The table lists 17 point defects in crystals that contain silver with their maximum gap near the Fermi level and change in volume per atom. All values were calculated with HSE06 in the unnamed code.

```
crystal      crystal structure                      defect  max. gap near the Fermi level (eV)  change in volume (%)
InCdAgSe3                   Cm  Au-doped, cell of 36 atoms                                0.55                  -0.7
GaCd2AgTe4               I-42m  Ge-doped, cell of 32 atoms                                0.65                   0.8
SrAgBiSe3               P2_1/m  Sn-doped, cell of 24 atoms                                0.72                  -0.7
Ag3AsS4                 Pmn2_1                      25% Bi                                1.03                   2.5
Cs3K2AgSb2                R-3m  Cd-doped, cell of 32 atoms                                1.14                   1.7
BaYAgTe3                  Cmcm  As-doped, cell of 36 atoms                                1.32                  -0.8
CdCuAgSiSe4                I-4  Zn-doped, cell of 32 atoms                                1.40                  -1.3
ScZrAgS4                  Imma  Cl-doped, cell of 28 atoms                                1.44                   0.3
Ag2O3                     Fdd2                    12.5% In                                1.54                   0.5
InAg2BSe4                  I-4  Ti-doped, cell of 32 atoms                                1.57                  -1.1
AlAgO2                P6_3/mmc                    5.56% As                                1.79                   1.6
AgGaS2                   I-42d                      25% In                                2.01                   3.4
Al2CuAgTe4                 I-4   S-doped, cell of 32 atoms                                2.07                  -2.2
CdAg2SiS4               Pmn2_1  Ge-doped, cell of 32 atoms                                2.11                   0.8
ScV2AgO7                    C2   W-doped, cell of 33 atoms                                2.19                   0.7
Ag3SO4F                  P-43m  Na-doped, cell of 36 atoms                                2.73                  -0.7
AgBC4N4                  P-43m   P-doped, cell of 40 atoms                                5.16                   2.0
```

Of all entries, AgGaS2 with 25% In has the largest change in volume per atom (3.4 %). At the other end stands S-doped Al2CuAgTe4, with -2.2 %. No clear connection between the change in volume per atom and the maximum gap near the Fermi level can be seen here. The mean change in volume per atom is -0.9 % among the 4 crystals that contain selenium. It is 0.8 % among all other entries.